## Defect formation energy and gap between filled and empty levels for a set of point defects in crystals that contain silicon

Here you will find 9 point defects in crystals that contain silicon, each with its defect formation energy and gap between filled and empty levels. None of these values are measured. They come from LDA calculations run in Quantum ESPRESSO.

```
crystal	crystal structure	defect	defect formation energy (eV)	gap between filled and empty levels (eV)
SiO2	P4_32_12	Si interstitial, cell of 25 atoms	4.434	1.661
Co4Si3Ge	R3	Co vacancy (next to 6 Co, 1 Ge and 6 Si), cell of 31 atoms	1.656	0.000
SiC	zinc blende	Si-on-C antisite, cell of 54 atoms	3.748	0.570
Zr2SiGeO8	I-4	O interstitial, cell of 25 atoms	1.755	3.944
SiGe3Se4S4	P1	Ge vacancy (site 1 of 3), cell of 35 atoms	2.566	0.894
Si3N4	P6_3/m	Li interstitial, cell of 29 atoms	1.905	0.000
Si3As4	P-43m	H interstitial, cell of 29 atoms	1.038	0.000
Si2GeN4	Pm	N vacancy (site 2 of 8), cell of 27 atoms	4.797	0.000
ZrSi5N8	I-4	O interstitial, cell of 29 atoms	-0.661	3.071
```

Within this set, there is no clear link between gap between filled and empty levels and defect formation energy.

All defects are neutral, and their energies refer to atoms exchanged with the pure elements.